Crystals of space group P4/mmm that contain carbon: calculated basal-plane phonon-limited resistivity at 300 K, lattice parameter a and elastic constant C33

For 9 crystals of space group P4/mmm that contain carbon, the basal-plane phonon-limited resistivity at 300 K, lattice parameter a and elastic constant C33 listed here were calculated with PBEsol, using the unnamed plane-wave code.

| crystal | basal-plane phonon-limited resistivity at 300 K (μΩ cm) | a (Å) | C33 (GPa) |
|---|---|---|---|
| ZrTiC2 | 20.9 | 3.1891 | 520 |
| HfTiC2 | 17.8 | 3.1628 | 545 |
| HfTi3C4 | 18.9 | 3.1065 | 553 |
| HfTiCO | 17.4 | 3.0991 | 558 |
| ZrHfCO | 21.6 | 3.2475 | 577 |
| HfNbCN | 17.4 | 3.1581 | 608 |
| TiNbC2 | 16.5 | 3.1017 | 676 |
| Ti2TaNbC4 | 15.2 | 3.0986 | 683 |
| HfTa3C4 | 21.0 | 3.1650 | 687 |

Across the table, the basal-plane phonon-limited resistivity at 300 K is highest for ZrHfCO (21.6 μΩ cm) and lowest for Ti2TaNbC4 (15.2 μΩ cm). As a rule, the basal-plane phonon-limited resistivity at 300 K tends to be higher where the lattice parameter a is larger. For ZrTiC2, the lattice parameter a of 3.1891 Å exceeds the 3.1650 Å of HfTa3C4, yet its basal-plane phonon-limited resistivity at 300 K is lower, 20.9 μΩ cm against 21.0 μΩ cm, contrary to the trend. On average, the basal-plane phonon-limited resistivity at 300 K is 16.4 μΩ cm for the 3 crystals that contain niobium, against 19.6 μΩ cm for the rest.